Below are the transverse speed of sound, Young's modulus, density and Poisson's ratio of 11 crystals that contain antimony. Every value was computed with PBEsol using VASP.

| crystal | transverse speed of sound (km/s) | Young's modulus (GPa) | density (g/cm³) | Poisson's ratio |
|---|---|---|---|---|
| BaMg2Sb2 (P-3m1) | 2.39 | 63.5 | 4.51 | 0.23 |
| Sr2Sb2S3O2 (C2/m) | 2.37 | 67.5 | 4.73 | 0.27 |
| Al2Ga3Sb4As (Cm) | 2.54 | 80.5 | 4.96 | 0.26 |
| GaAlSb2 (P3m1) | 2.44 | 73.7 | 4.88 | 0.27 |
| B12SbP (R3m) | 6.68 | 368.8 | 3.54 | 0.17 |
| Mg2Ag2SbAs (P-4m2) | 1.58 | 41.8 | 6.01 | 0.40 |
| FeNiSb (half-Heusler) | 1.81 | 75.0 | 8.20 | 0.40 |
| LaPtSb (P-6m2) | 1.78 | 87.6 | 10.23 | 0.35 |
| Ga5Sb4As (Cm) | 2.42 | 81.1 | 5.54 | 0.25 |
| Ca2Sb (I4/mmm) | 2.77 | 67.2 | 3.65 | 0.20 |
| Na2SbPN4 (I-4) | 3.50 | 126.5 | 4.06 | 0.27 |

On the whole, crystals with a higher Poisson's ratio also have a higher density, though the trend is not strict. One exception is Sr2Sb2S3O2 against Ga5Sb4As: Sr2Sb2S3O2 has the higher Poisson's ratio (0.27 against 0.25), yet its density is lower, at 4.73 g/cm³ compared with 5.54 g/cm³.